The table lists distance to the site's neighbours and change in volume per atom for 14 point defects in crystals that contain gallium. All values were calculated with PBEsol in VASP.

| crystal | crystal structure | defect | mean distance to neighbours (Å) | change in volume (%) |
|---|---|---|---|---|
| YScGaAu | P-43m | La-doped, cell of 32 atoms | 3.1059 | 1.11 |
| Al3Ga2SbAs4 | R3m | Sn-doped, cell of 30 atoms | 2.7226 | 1.71 |
| AlGaSbP | R3m | Te-doped, cell of 32 atoms | 2.6963 | 0.02 |
| Ga3In2Sb4As | Cm | 25% Ge | 2.6361 | -0.76 |
| Ga2Fe6C | P4/mmm | 12.5% Zn | 2.5936 | 0.03 |
| Ga5InSb4As2 | P3m1 | S-doped, cell of 36 atoms | 2.5595 | 0.36 |
| Al5GaP6 | Pm | Se-doped, cell of 24 atoms | 2.5181 | 0.47 |
| Ga2In2SbP3 | Amm2 | 8.33% Si | 2.5061 | 0.09 |
| Al3Ga2P5 | R3m | 25% Si | 2.2937 | -0.78 |
| Ga3AsP2 | P3m1 | Fe-doped, cell of 24 atoms | 2.2173 | -1.76 |
| AlGaIn2O6 | P-6m2 | Pb-doped, cell of 40 atoms | 2.1729 | 4.20 |
| AlGaAsN | P3m1 | 12.5% C | 1.9483 | -0.72 |
| AlGaCu2O4 | P-3m1 | Mn-doped, cell of 32 atoms | 1.8861 | 0.50 |
| GaIn3N4 | Pm | Si-doped, cell of 32 atoms | 1.8066 | -0.68 |

The distance to the site's neighbours is largest for La-doped YScGaAu (3.1059 Å) and smallest for Si-doped GaIn3N4 (1.8066 Å). In this table, the distance to the site's neighbours and the change in volume per atom show no clear relation. Of the crystals in the table, 5 contain antimony. Their mean distance to the site's neighbours is 2.6241 Å. For the rest the mean is 2.2825 Å.